For 10 crystals that contain gadolinium, the formation energy and net spin moment per atom were computed at the PBE+U level with VASP. The values are given in the table. The column for mean atomic mass followed from the composition alone and did not depend on the calculations.

```
crystal              formation energy (eV/atom)  mean atomic mass (u)  net moment per atom (μB)
Gd12In3Fe2 (I4/mmm)                       −0.19                137.83                     5.150
GdAlPb (Cmcm)                             −0.24                130.48                     0.000
Gd12Mn6Sn (Im-3)                           0.04                122.91                     4.054
GdW2SiB (Cmcm)                            −0.24                112.77                     0.000
Gd3Sc8Ru4 (Fm-3m)                         −0.29                 82.38                     1.494
Gd2Zn6Si3 (P-62m)                         −0.37                 71.91                     0.000
GdCo2Ni2B (Cmm2)                          −0.35                 67.22                     0.937
Gd2MnNiO6 (P2_1/c)                        −2.80                 52.41                     1.900
KGdF4 (Pnma)                              −3.98                 45.39                     1.167
Li3GdCl6 (C2/c)                           −2.37                 39.08                     0.700
```

The formation energy tended to rise with the mean atomic mass. Against this tendency, the mean atomic mass of Gd12In3Fe2 (137.83 u) exceeded that of Gd12Mn6Sn (122.91 u), while the formation energy of Gd12In3Fe2, at −0.19 eV/atom, was lower than that of Gd12Mn6Sn, at 0.04 eV/atom. Of the crystals listed, Gd12Mn6Sn had the highest formation energy (0.04 eV/atom) and KGdF4 the lowest (−3.98 eV/atom).